# Data brief: longitudinal speed of sound, density and Poisson's ratio of crystals of space group C2/m that contain oxygen

For 14 crystals of space group C2/m that contain oxygen, the longitudinal speed of sound, density and Poisson's ratio were calculated with MACE-MPA-0 using MACE. The results are tabulated below.

```json
[
  {"crystal": "Li4MgCdO4", "longitudinal speed of sound (km/s)": 6.3, "density (g/cm³)": 3.322, "Poisson's ratio": 0.27},
  {"crystal": "Ga4SnO8", "longitudinal speed of sound (km/s)": 6.3, "density (g/cm³)": 5.581, "Poisson's ratio": 0.30},
  {"crystal": "Hf4TiO10", "longitudinal speed of sound (km/s)": 6.3, "density (g/cm³)": 9.631, "Poisson's ratio": 0.31},
  {"crystal": "Al2Ga2SnO8", "longitudinal speed of sound (km/s)": 7.2, "density (g/cm³)": 4.862, "Poisson's ratio": 0.30},
  {"crystal": "ZrHf2SnO8", "longitudinal speed of sound (km/s)": 6.5, "density (g/cm³)": 8.650, "Poisson's ratio": 0.32},
  {"crystal": "Li3V2SbO6", "longitudinal speed of sound (km/s)": 5.7, "density (g/cm³)": 4.418, "Poisson's ratio": 0.33},
  {"crystal": "ThHf2O6", "longitudinal speed of sound (km/s)": 5.0, "density (g/cm³)": 8.470, "Poisson's ratio": 0.30},
  {"crystal": "La4AlCuO8", "longitudinal speed of sound (km/s)": 5.3, "density (g/cm³)": 6.625, "Poisson's ratio": 0.32},
  {"crystal": "ScInCu2O4", "longitudinal speed of sound (km/s)": 5.6, "density (g/cm³)": 5.295, "Poisson's ratio": 0.37},
  {"crystal": "Sc2Sn2O7", "longitudinal speed of sound (km/s)": 5.9, "density (g/cm³)": 4.471, "Poisson's ratio": 0.35},
  {"crystal": "La2AlFeO6", "longitudinal speed of sound (km/s)": 6.3, "density (g/cm³)": 6.390, "Poisson's ratio": 0.31},
  {"crystal": "ZnSnO2", "longitudinal speed of sound (km/s)": 3.9, "density (g/cm³)": 6.384, "Poisson's ratio": 0.34},
  {"crystal": "Cs2CuAuO2", "longitudinal speed of sound (km/s)": 2.2, "density (g/cm³)": 5.311, "Poisson's ratio": 0.36},
  {"crystal": "Y2InCu3O6", "longitudinal speed of sound (km/s)": 5.5, "density (g/cm³)": 5.184, "Poisson's ratio": 0.36}
]
```

Hf4TiO10 had the highest density, at 9.631 g/cm³, and Li4MgCdO4 the lowest, at 3.322 g/cm³. No clear relation between the density and the Poisson's ratio appeared in this table. For the 3 entries that contain hafnium, the mean density came to 8.917 g/cm³. For the others it came to 5.258 g/cm³.